## Effective electron mass, maximum zone-centre phonon frequency without LO shift, minimum optical phonon frequency and refractive index of crystals that contain germanium

Calculations with PBEsol in VASP were carried out for 9 crystals that contain germanium. The table lists the resulting effective electron mass, maximum zone-centre phonon frequency without LO shift, minimum optical phonon frequency and refractive index.

| crystal | structure | electron mass (mₑ) | max. phonon at Γ, no LO shift (cm⁻¹) | min. optical phonon at Γ (cm⁻¹) | long-wavelength refractive index |
|---|---|---|---|---|---|
| TiGeO3 | Amm2 | 1.10 | 674.4 | -175 | 2.615 |
| GeO2 | C2/c | 0.47 | 1041.3 | -34 | 1.685 |
| ZrHfGe2O8 | P-4m2 | 0.55 | 737.8 | 57 | 2.079 |
| K2GeF6 | P-3m1 | 0.66 | 581.8 | 75 | 1.450 |
| Zr3Ge3N8 | R-3m | 0.54 | 826.3 | 92 | 3.063 |
| Ge3N4 | Fd-3m | 0.39 | 825.8 | 150 | 2.619 |
| Si5GeN8 | Pm | 0.47 | 1031.4 | 151 | 2.103 |
| Mg2SiGeN4 | Pc | 0.30 | 875.6 | 169 | 2.160 |
| TiPdGe | half-Heusler | 1.13 | 249.3 | 207 | 4.646 |

As a rule, where the effective electron mass was larger, the maximum zone-centre phonon frequency without LO shift was lower. Against the tendency, GeO2 shows a larger effective electron mass than Mg2SiGeN4 (0.47 mₑ vs. 0.30 mₑ), while its maximum zone-centre phonon frequency without LO shift is higher (1041.3 cm⁻¹ vs. 875.6 cm⁻¹). The largest effective electron mass in the table belonged to TiPdGe, at 1.13 mₑ, and the smallest to Mg2SiGeN4, at 0.30 mₑ.

Negative entries in the phonon frequency table represented imaginary frequencies, which showed that the structure was not stable in this form.